## Crystals of space group P-6m2 that contain oxygen compared by density, formation energy and density of states near the Fermi level

The density, formation energy and density of states near the Fermi level of 11 crystals of space group P-6m2 that contain oxygen were calculated with VASP at the PBE level and are collected in the table. Note on the columns: the mean atomic mass is taken from the formula, not calculated.

```
crystal    mean atomic mass (u)  density (g/cm³)  formation energy (eV/atom)  DOS within 0.2 eV of the Fermi level (states/eV per atom)
Nb2CO                      53.5             7.81                      -1.185                                                      0.124
In2CO                      64.4             6.71                      -0.072                                                      0.137
In2CdSnO6                  55.7             6.41                      -1.289                                                      0.101
In2CdGeO6                  51.1             6.18                      -1.293                                                      0.087
ZnSnO2                     54.0             5.66                      -0.907                                                      0.193
Ti4AlInO2                  45.7             5.49                      -1.379                                                      0.663
Na2SnPbO4                  54.5             5.43                      -1.340                                                      0.092
Ni3GeS4O                   43.7             4.66                      -0.232                                                      0.695
Na2NbAgO4                  38.8             4.30                      -1.554                                                      0.204
Na2CuSbO4                  36.9             4.28                      -1.078                                                      0.243
Ti3GeS4O                   40.1             3.73                      -0.931                                                      0.694
```

Of these crystals, Nb2CO has the highest density, at 7.81 g/cm³, whilst Ti3GeS4O has the lowest density, at 3.73 g/cm³. The mean atomic mass generally follows the density: where one is higher, the other is usually higher. The tendency does not hold for In2CdGeO6 against Na2SnPbO4: the density is higher for In2CdGeO6 (6.18 g/cm³ against 5.43 g/cm³), whereas its mean atomic mass is lower (51.1 u against 54.5 u). The lower density of Na2SnPbO4 comes from the room its atoms occupy, 16.648 Å³ per atom against 13.720 Å³ for In2CdGeO6, which outweighs their greater mass. Likewise, Nb2CO has a higher density than In2CdSnO6 (7.81 g/cm³ and 6.41 g/cm³ respectively), although the mean atomic mass of Nb2CO, 53.5 u, is lower than that of In2CdSnO6, 55.7 u. More room per atom explains it: In2CdSnO6 has 14.430 Å³ and Nb2CO only 11.370 Å³, so In2CdSnO6 is less dense in spite of its heavier atoms. Averaged over the 3 crystals that contain sodium, the density is 4.67 g/cm³. For the others it is 5.83 g/cm³.